Crystals of space group Cmmm: formation energy, minimum direct gap and volume per atom

The table lists the formation energy, minimum direct gap and volume per atom of 12 crystals of space group Cmmm, which we calculate with r2SCAN in VASP.

| crystal | formation energy (eV/atom) | minimum direct gap (eV) | volume per atom (Å³) |
|---|---|---|---|
| YAlIn2N4 | -0.732 | 0.9 | 12.03 |
| ZnCdO2 | -1.378 | 0.4 | 14.69 |
| HfTiS4 | -1.538 | 0.2 | 21.08 |
| ZrGe3Sn2O9 | -1.585 | 2.0 | 13.62 |
| WTeO6 | -1.623 | 1.7 | 14.61 |
| Zn2SnO4 | -1.713 | 1.4 | 11.76 |
| Sr3ZnO4 | -2.490 | 2.5 | 15.62 |
| Mg3ZnO4 | -2.672 | 4.2 | 9.37 |
| Ca3ZnO4 | -2.762 | 3.6 | 12.82 |
| LaTaO4 | -3.302 | 3.2 | 14.79 |
| BaCaZr2O6 | -3.572 | 3.9 | 14.17 |
| Hf3TiO8 | -3.638 | 2.1 | 10.30 |

The minimum direct gap and the formation energy run in opposite directions, with a larger minimum direct gap generally going with a lower formation energy. The tendency does not hold for Mg3ZnO4 and Hf3TiO8. With a minimum direct gap of 4.2 eV, Mg3ZnO4 exceeds Hf3TiO8 (2.1 eV) in this respect, but its formation energy of -2.672 eV/atom is higher than that of Hf3TiO8, which is -3.638 eV/atom. The largest minimum direct gap belongs to Mg3ZnO4, with 4.2 eV. At the other end, the minimum direct gap of HfTiS4 is smallest, with 0.2 eV.